We run FLEUR with LDA (VWN) on 15 crystals of three elements and report their calculated Fermi velocity and density of states near the Fermi level in the table. We take the crystal structures as relaxed with PBEsol and do not relax them again. Unlike the other columns, the mean atomic mass depends only on the formula.

| crystal | mean Fermi velocity (×10⁵ m/s) | DOS within 0.2 eV of the Fermi level (states/eV per atom) | mean atomic mass (u) |
|---|---|---|---|
| FeNi2Ge (P4/mmm) | 1.801 | 0.86 | 61.5 |
| Li2AlAg (F-43m) | 9.931 | 0.32 | 37.2 |
| TiMoN2 (P3m1) | 2.477 | 0.43 | 43.0 |
| Cu2AgPt (C2/m) | 7.052 | 0.37 | 107.5 |
| ZrWSi (P3m1) | 4.099 | 0.55 | 101.0 |
| AlGaAu (half-Heusler) | 11.365 | 0.29 | 97.9 |
| ZrWC (P3m1) | 2.132 | 0.59 | 95.7 |
| Ni2PdPt (Cmmm) | 2.455 | 1.74 | 104.7 |
| Ca2LiAl (Heusler) | 3.433 | 0.66 | 28.5 |
| Cu2SnSb (P-6m2) | 8.451 | 0.38 | 91.9 |
| Mn2CoIr (C2/m) | 2.776 | 1.54 | 90.3 |
| Al2CuAg (Pmm2) | 8.396 | 0.25 | 56.3 |
| Hf2NiCu (Amm2) | 2.195 | 0.99 | 119.8 |
| CoRuSi2 (P4/mmm) | 4.221 | 0.42 | 54.0 |
| La2MgTl (Heusler) | 2.380 | 0.98 | 126.6 |

Crystals with a higher density of states near the Fermi level mostly have a lower Fermi velocity. One exception involves Mn2CoIr and ZrWC. The density of states near the Fermi level of Mn2CoIr is higher (1.54 states/eV per atom against 0.59 states/eV per atom), but its Fermi velocity is higher (2.776 ×10⁵ m/s against 2.132 ×10⁵ m/s).